## Minimum direct gap, effective hole mass and effective electron mass calculated for crystals of four elements

Using VASP 6.6.1 with optB86b-vdW, we computed the minimum direct gap, effective hole mass and effective electron mass of 12 crystals of four elements, and the table reports the results. Relaxation of the crystal structures had been carried out earlier, with r2SCAN. Unlike the other columns, the mean atomic mass is fixed by the formula and was not calculated.

| crystal | mean atomic mass (u) | minimum direct gap (eV) | hole mass (mₑ) | electron mass (mₑ) |
|---|---|---|---|---|
| TaNb2AsO10 (Pm) | 42.98 | 0.87 | 1.7 | 0.777 |
| HfSi2GeO8 (Pmmm) | 36.27 | 1.79 | 1.7 | 0.480 |
| ScZnInO4 (R3m) | 41.31 | 1.84 | 2.0 | 0.263 |
| Mg2GaAgSe4 (Pmn2_1) | 67.76 | 1.49 | 0.5 | 0.146 |
| GeSn2Te2Se (P3m1) | 107.37 | 0.44 | 0.3 | 0.405 |
| Al3In2As3P2 (R3m) | 59.73 | 0.90 | 0.2 | 0.089 |
| TaNb2SbO10 (Pm) | 46.32 | 2.08 | 1.8 | 0.695 |
| AlIn2As2P (Imm2) | 72.91 | 0.50 | 0.1 | 0.047 |
| Si2GeSnO8 (Cmm2) | 31.29 | 2.60 | 1.4 | 0.323 |
| Ti2Pt2SiGe (R3m) | 97.77 | 1.19 | 0.7 | 0.549 |
| MgTaNbO6 (P-42_1m) | 43.79 | 2.44 | 2.1 | 1.677 |
| Al2BAsP2 (I-4m2) | 33.61 | 0.88 | 0.3 | 0.335 |

Crystals with a larger effective hole mass tend to have a larger effective electron mass as well, although the trend is not strict. Compared with Ti2Pt2SiGe, ScZnInO4 has a larger effective hole mass (2.0 mₑ versus 0.7 mₑ) but an effective electron mass that is smaller (0.263 mₑ versus 0.549 mₑ), contrary to the general tendency. The 3 crystals that contain niobium have a mean effective electron mass of 1.050 mₑ, the others one of 0.293 mₑ.